**The electron affinity and band gap of films that contain gallium**

Listed here are 13 films that contain gallium with their electron affinity and band gap, all calculated with HSE06@PBE using GPAW. Each structure had first been relaxed with LDA.

<table>
<tr><th>crystal</th><th>crystal structure</th><th>film</th><th>electron affinity (eV)</th><th>band gap (eV)</th></tr>
<tr><td>Ga2InAs3(010)</td><td>Imm2</td><td>18.3 Å</td><td>4.0</td><td>1.23</td></tr>
<tr><td>RbGaF4(100)</td><td>–</td><td>7 Å, F at the surface</td><td>2.6</td><td>7.80</td></tr>
<tr><td>Ga3AlN4(010)</td><td>Cm</td><td>7.9 Å</td><td>3.2</td><td>3.34</td></tr>
<tr><td>GaIn2AsP2(010)</td><td>Imm2</td><td>12.2 Å</td><td>3.6</td><td>1.69</td></tr>
<tr><td>AlGa2P3(11-20)</td><td>P3m1</td><td>3.8 Å</td><td>3.5</td><td>2.72</td></tr>
<tr><td>AlGaInN3(001)</td><td>P2_1</td><td>9.8 Å</td><td>4.0</td><td>2.91</td></tr>
<tr><td>Ga3AsP2(11-20)</td><td>P3m1</td><td>5.8 Å</td><td>4.8</td><td>0.84</td></tr>
<tr><td>Al2Ga2In2As5N(11-20)</td><td>–</td><td>8 Å, N at the surface</td><td>3.9</td><td>1.55</td></tr>
<tr><td>GaAlN2(11-20)</td><td>P3m1</td><td>6.2 Å</td><td>3.1</td><td>3.60</td></tr>
<tr><td>Li3AlGa2O6(100)</td><td>C2/m</td><td>8.6 Å</td><td>2.6</td><td>3.87</td></tr>
<tr><td>GaInO3(10-10)</td><td>P6_3/mmc</td><td>5.7 Å</td><td>4.5</td><td>3.06</td></tr>
<tr><td>GaSb(110)</td><td>zinc blende</td><td>17.1 Å</td><td>3.7</td><td>0.99</td></tr>
<tr><td>AlGa4As5(010)</td><td>Cm</td><td>8.0 Å</td><td>3.8</td><td>1.66</td></tr>
</table>

On the whole, a larger band gap goes with a smaller electron affinity. GaInO3(10-10) is an exception: its band gap is larger than that of GaSb(110) (3.06 eV against 0.99 eV), yet its electron affinity is larger (4.5 eV against 3.7 eV).